## Crystals of space group R-3m: net spin moment per atom and Fermi velocity

For 10 crystals of space group R-3m, we calculated net spin moment per atom and Fermi velocity with WC in FLEUR. The results are in the table. All crystal structures had been relaxed with PBEsol before these calculations.

\begin{tabular}{lrr}
\hline
crystal & net moment per atom (μB) & mean Fermi velocity (×10⁵ m/s) \\
\hline
CsNdTe2 & 0.75 & 0.263 \\
ErTaC2 & 0.69 & 0.514 \\
RbSmTe2 & 1.26 & 0.704 \\
Eu2TeS & 3.48 & 1.584 \\
FeNi3 & 1.06 & 2.696 \\
Ni3Pt & 0.58 & 2.720 \\
CoNi & 1.13 & 3.486 \\
FePd3 & 0.95 & 3.696 \\
FePt3 & 0.87 & 4.421 \\
NiCu2Ag & 0.00 & 5.318 \\
\hline
\end{tabular}

The Fermi velocity and the net spin moment per atom show no clear relation in this table. The mean Fermi velocity is 0.850 ×10⁵ m/s for the 3 crystals that contain tellurium and 3.264 ×10⁵ m/s for the rest. The series FeNi3 2.696 ×10⁵ m/s, FePd3 3.696 ×10⁵ m/s, FePt3 4.421 ×10⁵ m/s shows the Fermi velocity increasing steadily down the group.